Crystals with the rock-salt structure compared by static permittivity, lattice parameter a, electronic permittivity and band gap

Here are 12 crystals with the rock-salt structure with their static permittivity, lattice parameter a, electronic permittivity and band gap. Every value comes from a PBE+D3(BJ) calculation in Quantum ESPRESSO 7.5. PBE+D3(BJ) tends to give band gaps that are smaller than measured.

```
crystal  static relative permittivity  a (Å)  electronic relative permittivity  band gap (eV)
AgI                                16  6.031                              7.80           0.55
MgS                                14  5.152                              5.42           2.85
MgO                                10  4.208                              3.19           4.79
CsF                                10  6.043                              2.33           5.43
NaH                                 9  4.724                              3.14           3.88
NaI                                 7  6.365                              3.46           3.78
CsCl                                6  6.965                              2.43           4.97
NaCl                                6  5.585                              2.53           5.22
CsBr                                6  7.265                              2.58           4.40
CsI                                 5  7.699                              2.80           3.99
NaF                                 5  4.645                              1.87           6.26
KCl                                 5  6.244                              2.35           5.27
```

A higher electronic permittivity usually comes with a smaller band gap here, with some exceptions. Compare MgO and CsI. The electronic permittivity of MgO is higher (3.19 against 2.80), but its band gap is larger (4.79 eV against 3.99 eV). Moving down the group, the band gap drops step by step: CsF 5.43 eV, CsCl 4.97 eV, CsBr 4.40 eV, CsI 3.99 eV. The mean band gap is 2.77 eV for the 3 crystals that contain iodine and 4.79 eV for all the others.